Below are minimum direct gap and effective electron mass for 8 crystals that contain sodium. They come from calculations with rSCAN, carried out in Quantum ESPRESSO. All structures had first been relaxed using r2SCAN. The mean atomic mass needs no calculation, since it follows from the formula of each crystal.

| crystal | minimum direct gap (eV) | mean atomic mass (u) | electron mass (mₑ) |
|---|---|---|---|
| Na2PtI6 (Fm-3m) | 0.53 | 111 | 0.3 |
| Cs3NaH4 (Pmmm) | 1.99 | 53 | 0.5 |
| NaBr (rock salt) | 4.84 | 51 | 0.3 |
| Na2TaNbS6 (R3) | 1.28 | 51 | 0.5 |
| NaNbO3 (R3m) | 3.84 | 33 | 0.8 |
| NaCl (rock salt) | 5.87 | 29 | 0.4 |
| NaLiS2 (P6_3/mmc) | 1.67 | 24 | 0.7 |
| NaLiO2 (P6_3/mmc) | 2.75 | 15 | 1.2 |

There is a tendency for the effective electron mass to go down as the mean atomic mass goes up, with some exceptions. For Cs3NaH4 and NaBr the order is different: Cs3NaH4 has the higher mean atomic mass (53 u versus 51 u), while its effective electron mass (0.5 mₑ) is larger than that of NaBr (0.3 mₑ).